Computed distance to the site's neighbours, change in volume per atom and substitution energy of selected point defects in crystals that contain selenium

The table lists the distance to the site's neighbours, change in volume per atom and substitution energy of 15 point defects in crystals that contain selenium, calculated with SevenNet-0 in SevenNet.

```
crystal,crystal structure,defect,mean distance to neighbours (Å),change in volume (%),substitution energy (eV)
Sc2MnSe4,I4_1/amd,"Sb-doped, cell of 28 atoms",2.722,2.753,1.14
Zn3SeS2,R3,"In-doped, cell of 24 atoms",2.565,2.707,0.75
Na3PSe4,P-42_1c,"Sb-doped, cell of 32 atoms",2.535,1.573,0.05
Zn5Se2S3,R3m,"Br-doped, cell of 30 atoms",2.646,1.892,0.34
SnSe,rock salt,"Li-doped, cell of 32 atoms",2.928,-1.992,-1.31
Th2SeN2,I4/mmm,"As-doped, cell of 25 atoms",3.812,0.167,1.95
Al2Se3,R3,"Sb-doped, cell of 40 atoms",2.722,1.912,1.42
Zn3Hg2Se3S2,R3m,"Al-doped, cell of 30 atoms",2.335,-1.278,-2.03
AlGaAg2Se4,I-4,"Cd-doped, cell of 32 atoms",2.649,1.355,0.51
BaAl2Se2S2,Cccm,"As-doped, cell of 28 atoms",2.443,1.151,2.15
AlCuSe2,I-42d,"Br-doped, cell of 32 atoms",2.920,1.157,0.47
Sn2SeS,R-3m,"Br-doped, cell of 28 atoms",3.191,3.463,-0.45
ZrSe2,Pca2_1,"Cl-doped, cell of 24 atoms",2.844,0.492,-0.39
CdPb2SeS2,P3m1,"Ga-doped, cell of 24 atoms",2.744,0.253,0.34
InCuSe2,I-42d,"Cl-doped, cell of 32 atoms",2.937,1.377,-0.11
```

The substitution energy of As-doped BaAl2Se2S2, 2.15 eV, is the highest value in the table, and that of Al-doped Zn3Hg2Se3S2, -2.03 eV, is the lowest. No clear connection between the change in volume per atom and the substitution energy can be seen in this table. Grouping the crystals shows that the 4 which contain aluminium reach a mean substitution energy of 1.14 eV, against 0.03 eV for the others. As-doped BaAl2Se2S2 and Br-doped AlCuSe2 have nearly the same change in volume per atom (1.151 % and 1.157 %) but clearly different substitution energies (2.15 eV and 0.47 eV).